**Results for crystals of the NiAs type, density of states near the Fermi level, lattice parameter a and Fermi velocity**

Below, the density of states near the Fermi level, lattice parameter a and Fermi velocity of 10 crystals of the NiAs type are shown. These values were obtained from r2SCAN+SOC calculations in the unnamed code. No calculation gives the mean atomic mass. It is read from the formula.

| crystal | mean atomic mass (u) | DOS within 0.2 eV of the Fermi level (states/eV per atom) | a (Å) | mean Fermi velocity (×10⁵ m/s) |
|---|---|---|---|---|
| MoN | 54.98 | 0.84 | 2.898 | 3.473 |
| NbPt | 143.99 | 0.89 | 4.046 | 3.602 |
| NbRh | 97.91 | 0.75 | 3.903 | 4.413 |
| NbN | 53.46 | 0.18 | 2.969 | 4.532 |
| NiBi | 133.84 | 0.66 | 4.119 | 5.328 |
| NbS | 62.48 | 0.66 | 3.297 | 5.336 |
| AuSi | 112.53 | 0.37 | 3.882 | 8.529 |
| AuPb | 202.08 | 0.34 | 4.550 | 10.430 |
| AuSn | 157.84 | 0.32 | 4.348 | 11.334 |
| CuSn | 91.13 | 0.32 | 4.140 | 11.698 |

A tendency is seen between mean atomic mass and lattice parameter a. Where the mean atomic mass is higher, the lattice parameter a is mostly larger too. NbPt is an exception. Its mean atomic mass is higher than that of CuSn (143.99 u against 91.13 u). Yet its lattice parameter a, 4.046 Å, is smaller than that of CuSn, 4.140 Å. At the top of the range in lattice parameter a stands AuPb, with 4.550 Å. At the bottom stands MoN, with 2.898 Å. Averaged over the 3 crystals that contain gold, the lattice parameter a is 4.260 Å. Averaged over the others, it is 3.625 Å.